Calculated volume per atom, formation energy and density of crystals of space group Imma that contain nitrogen

The table below lists the volume per atom, formation energy and density of 12 crystals of space group Imma that contain nitrogen, as calculated with MACE-MPA-0 in MACE. Unlike the other columns, the mean atomic mass is obtained from the formula alone and not from the calculations.

| crystal | volume per atom (Å³) | mean atomic mass (u) | formation energy (eV/atom) | density (g/cm³) |
|---|---|---|---|---|
| WMoN | 12.215 | 97.93 | -0.205 | 13.31 |
| HfNbN2 | 11.363 | 74.85 | -1.398 | 10.94 |
| Hf2SiN4 | 11.646 | 63.01 | -1.240 | 8.98 |
| ZrNbN2 | 11.619 | 53.04 | -1.343 | 7.58 |
| Zr3NbN4 | 11.954 | 52.83 | -1.554 | 7.34 |
| TiNbN2 | 10.231 | 42.20 | -1.368 | 6.85 |
| Ge2SiN4 | 9.534 | 32.77 | -0.338 | 5.71 |
| In2TeN | 27.967 | 92.81 | 0.248 | 5.51 |
| ScAl2InN4 | 10.377 | 33.72 | -0.958 | 5.40 |
| Zr2SiN4 | 11.993 | 38.08 | -1.116 | 5.27 |
| Si2GeN4 | 8.991 | 26.40 | -0.625 | 4.88 |
| ScAlN2 | 10.105 | 24.99 | -1.502 | 4.11 |

Among the crystals listed, WMoN has the highest density, at 13.31 g/cm³, and ScAlN2 the lowest, at 4.11 g/cm³. Taken as a whole, the data suggest that a higher density is usually accompanied by a higher mean atomic mass. The tendency does not hold for ZrNbN2 and In2TeN. With a density of 7.58 g/cm³, ZrNbN2 exceeds In2TeN (5.51 g/cm³) in this respect, but its mean atomic mass of 53.04 u is lower than that of In2TeN, which is 92.81 u. The density of In2TeN is below that of ZrNbN2 even though its atoms are heavier. This follows from the volume per atom, which is 27.967 Å³ for In2TeN and 11.619 Å³ for ZrNbN2. The same departure is seen for Ge2SiN4 relative to Zr2SiN4: with 5.71 g/cm³ against 5.27 g/cm³, Ge2SiN4 has the higher density, and yet its mean atomic mass (32.77 u) is lower than that of Zr2SiN4 (38.08 u). For Zr2SiN4, the volume per atom is 11.993 Å³, while for Ge2SiN4 it is 9.534 Å³. This difference accounts for the lower density of Zr2SiN4, despite its heavier atoms. In the series TiNbN2 6.85 g/cm³, ZrNbN2 7.58 g/cm³, HfNbN2 10.94 g/cm³, in which one element is replaced by the next member of its group, the density increases at every step.